Crystals that contain aluminium: minimum direct gaps from calculation

Using VASP, the minimum direct gaps of the 15 crystals that contain aluminium collected in this table were computed with G0W0@PBEsol. For every crystal, the structure entering these calculations had first been relaxed with PBE. The mean atomic mass is not a calculated result but follows directly from the chemical formula.

<table>
<tr><th>crystal</th><th>minimum direct gap (eV)</th><th>mean atomic mass (u)</th></tr>
<tr><td>GaAl3N4 (P3m1)</td><td>4.631</td><td>25.8</td></tr>
<tr><td>NaAlO2 (R-3m)</td><td>7.365</td><td>20.5</td></tr>
<tr><td>AlIn3N4 (P3m1)</td><td>0.617</td><td>53.4</td></tr>
<tr><td>AlGaCu2O4 (C2/m)</td><td>2.493</td><td>36.0</td></tr>
<tr><td>AlGa2As2P (I-4m2)</td><td>1.869</td><td>57.9</td></tr>
<tr><td>AlIn2As2P (Cm)</td><td>0.989</td><td>72.9</td></tr>
<tr><td>Al2InAs3 (Imm2)</td><td>1.611</td><td>65.6</td></tr>
<tr><td>Al4AsP3 (P-4m2)</td><td>2.154</td><td>34.5</td></tr>
<tr><td>Sc2AlN3 (I4/mmm)</td><td>1.534</td><td>26.5</td></tr>
<tr><td>AlGaCu2O4 (P-3m1)</td><td>3.255</td><td>36.0</td></tr>
<tr><td>YAlN2 (R3m)</td><td>3.322</td><td>36.0</td></tr>
<tr><td>Sc3AlO6 (R3)</td><td>6.816</td><td>25.8</td></tr>
<tr><td>AlGaO3 (Cm)</td><td>5.268</td><td>28.9</td></tr>
<tr><td>AlBN2 (P-6m2)</td><td>4.203</td><td>16.5</td></tr>
<tr><td>AlP (zinc blende)</td><td>3.982</td><td>29.0</td></tr>
</table>

Crystals with a larger minimum direct gap tend to have a lower mean atomic mass. Compared with Sc2AlN3, AlGaCu2O4 (P-3m1) has a larger minimum direct gap (3.255 eV vs. 1.534 eV) and still a higher mean atomic mass (36.0 u vs. 26.5 u), contrary to the trend. Among these crystals, NaAlO2 has the largest minimum direct gap, 7.365 eV, and AlIn3N4 the smallest minimum direct gap, 0.617 eV. Averaged over the 3 entries that contain indium, the minimum direct gap is 1.072 eV, whereas the remaining crystals average 3.908 eV.